The table lists bulk modulus and maximum zone-centre phonon frequency without LO shift for 10 crystals that contain arsenic, calculated with PET-OMat-S in UPET 0.3.1.

```
crystal      structure  bulk modulus (GPa)  max. phonon at Γ, no LO shift (cm⁻¹)
Ca2AsBr          P-6m2                30.9                                 204.6
AlIn3BiAs3        Amm2                44.6                                 278.3
Mg6BiAs3          R-3m                42.2                                 316.1
Al2InSb2As        P3m1                48.5                                 340.6
Ni2AsP            C2/m               145.2                                 346.5
AlGa4As5           R3m                60.7                                 357.2
Al3In3As4P2         Cm                60.5                                 368.5
MnAlFeAs          P2_1               116.7                                 378.3
Li4Mn4As3P        P4mm                65.5                                 395.8
In7As2P3N2        Imm2                65.2                                 397.5
```

Crystals with a higher bulk modulus mostly have a higher maximum zone-centre phonon frequency without LO shift as well. An exception: Ni2AsP has a higher bulk modulus than In7As2P3N2 (145.2 GPa against 65.2 GPa), while its maximum zone-centre phonon frequency without LO shift is lower (346.5 cm⁻¹ against 397.5 cm⁻¹). Among the 4 crystals that contain phosphorus, the mean maximum zone-centre phonon frequency without LO shift is 377.1 cm⁻¹. Among the others it is 312.5 cm⁻¹. Maximum zone-centre phonon frequency without LO shift ranges from 204.6 cm⁻¹ for Ca2AsBr to 397.5 cm⁻¹ for In7As2P3N2.